**Densities of states near the Fermi level of crystals that contain platinum**

For 6 crystals that contain platinum, we calculated the densities of states near the Fermi level with MVS in VASP 6.6.1, and the results are collected in the table below. The crystal structures used here had previously been relaxed with r2SCAN. From the formula alone, the mean atomic mass is fixed, so it is not a computed result.

| crystal | structure | DOS within 0.2 eV of the Fermi level (states/eV per atom) | mean atomic mass (u) |
|---|---|---|---|
| Pt2TeSe | P4/mmm | 0.46 | 149 |
| Pt2SeS | P4/mmm | 0.46 | 125 |
| Pt2SeO | P4/mmm | 0.51 | 121 |
| Cu2AgPt | I4/mmm | 0.24 | 108 |
| Al3Pt2 | P-3m1 | 0.16 | 94 |
| Ni3Pt | Cu3Au type | 1.43 | 93 |

Comparing the mean atomic mass with the density of states near the Fermi level across the table reveals no clear trend. Of all entries, Ni3Pt has the highest density of states near the Fermi level (1.43 states/eV per atom) and Al3Pt2 the lowest (0.16 states/eV per atom).